Calculated energy above the bulk, mean nearest-neighbour distance and layer spacing of sheets that contain oxygen

We calculated the energy above the bulk, mean nearest-neighbour distance and layer spacing of 10 sheets that contain oxygen. The calculations used PET-OMAD-S+D3(BJ) and were run in UPET.

| crystal | form | energy above the bulk (J/m²) | mean nearest-neighbour distance (Å) | layer spacing (Å) |
|---|---|---|---|---|
| AgNO2 | 3 layers | 0.54 | 1.462 | 3.56 |
| Si3As2O9 | 2 layers | 0.65 | 1.656 | 4.59 |
| V2O5 | 2 layers | 0.47 | 1.691 | 7.02 |
| ZrMoTeO8 | 2 layers | 0.51 | 1.828 | 6.24 |
| CdMoTeO6 | 2 layers | 0.75 | 1.886 | 8.85 |
| AlClO | 2 layers | 0.31 | 2.005 | 7.62 |
| WMoO4 | 2 layers | 0.61 | 2.013 | 5.05 |
| WO2 | 2 layers | 0.65 | 2.030 | 5.08 |
| Bi2S2O | 2 layers | 0.92 | 2.478 | 13.60 |
| LaIO | 2 layers | 0.53 | 2.720 | 9.10 |

At the top of the range in energy above the bulk is Bi2S2O, with 0.92 J/m². At the bottom is AlClO, with 0.31 J/m². The mean nearest-neighbour distance does not follow the energy above the bulk in any clear way here.